This section reports the elastic constant C13, elastic constant C44 and Poisson's ratio of 12 crystals that contain oxygen. The values were calculated with SevenNet, using SevenNet-l3i5.

```
crystal    structure  C13 (GPa)  C44 (GPa)  Poisson's ratio
TaNbAg2O6         R3         94       17.3             0.42
TaNbO4F2      P4/mmm         29       30.6             0.29
HfZnIn2O6        R-3         77       49.4             0.32
MgZn2SiO5     P4/nmm        126       57.7             0.34
Ti6NO          P-31c        102       65.3             0.31
Mg6TeSO12        R-3         85       66.0             0.30
YPO4        I4_1/amd         93       66.2             0.31
KLaHf2O6      P4/mmm         98       71.5             0.27
KLaSn2O6      P4/mmm         88       71.8             0.27
TaAlPb2O6     P4/mmm        112       96.2             0.27
TiAl3O6           R3        130      101.5             0.29
Li2NbSbO6        R-3        102      101.9             0.25
```

In general, the Poisson's ratio is lower where the elastic constant C44 is higher. Compare Ti6NO and TaNbO4F2: the elastic constant C44 is higher for Ti6NO (65.3 GPa against 30.6 GPa), whereas the Poisson's ratio of Ti6NO is higher (0.31 against 0.29). This does not follow the tendency. Similarly, the results for TiAl3O6 and KLaHf2O6 do not fit the tendency. With 101.5 GPa and 71.5 GPa, respectively, the elastic constant C44 is higher for TiAl3O6, but the Poisson's ratio of TiAl3O6, 0.29, is higher than that of KLaHf2O6, 0.27. The lowest Poisson's ratio was calculated for Li2NbSbO6, 0.25, whereas TaNbAg2O6 reaches the highest Poisson's ratio in the set, 0.42.

Whether each of these crystals can be synthesised is not established by such calculations. Some are known only as hypothetical structures.